This section reports calculated minimum optical phonon frequency, maximum zone-centre phonon frequency without LO shift, bulk modulus and shear modulus for 8 crystals of space group C2/m. All values were obtained with PET-OMat-S as implemented in UPET.

\begin{tabular}{lrrrr}
\hline
crystal & min. optical phonon at Γ (cm⁻¹) & max. phonon at Γ, no LO shift (cm⁻¹) & bulk modulus (GPa) & shear modulus (GPa) \\
\hline
Sc7AlN8 & 140.89 & 668.5 & 196 & 146 \\
SrAl2Ga2 & 53.94 & 367.4 & 51 & 25 \\
Ta2MnCrW2 & 98.43 & 343.8 & 233 & 78 \\
Ni5Pd & 96.84 & 295.8 & 194 & 83 \\
Na3Li2Cl5 & -55.77 & 265.0 & 26 & 15 \\
MnCo3 & 129.30 & 245.2 & 132 & 106 \\
NaLiGa8 & 37.66 & 237.0 & 39 & 14 \\
FeCo6Pt7 & 59.41 & 236.3 & 137 & 97 \\
\hline
\end{tabular}

The highest minimum optical phonon frequency in the table belongs to Sc7AlN8 (140.89 cm⁻¹), the lowest to Na3Li2Cl5 (−55.77 cm⁻¹). As a rule, the crystals whose minimum optical phonon frequency is higher are also those whose shear modulus is higher. The tendency is not without exceptions. The tendency does not hold for Ta2MnCrW2 and FeCo6Pt7: with 98.43 cm⁻¹ the minimum optical phonon frequency of Ta2MnCrW2 is higher than the 59.41 cm⁻¹ of FeCo6Pt7, while the shear modulus of Ta2MnCrW2, 78 GPa, is lower than that of FeCo6Pt7, 97 GPa.

Negative entries in the phonon frequency table represent imaginary frequencies. Their presence means the structure is not stable in the form considered.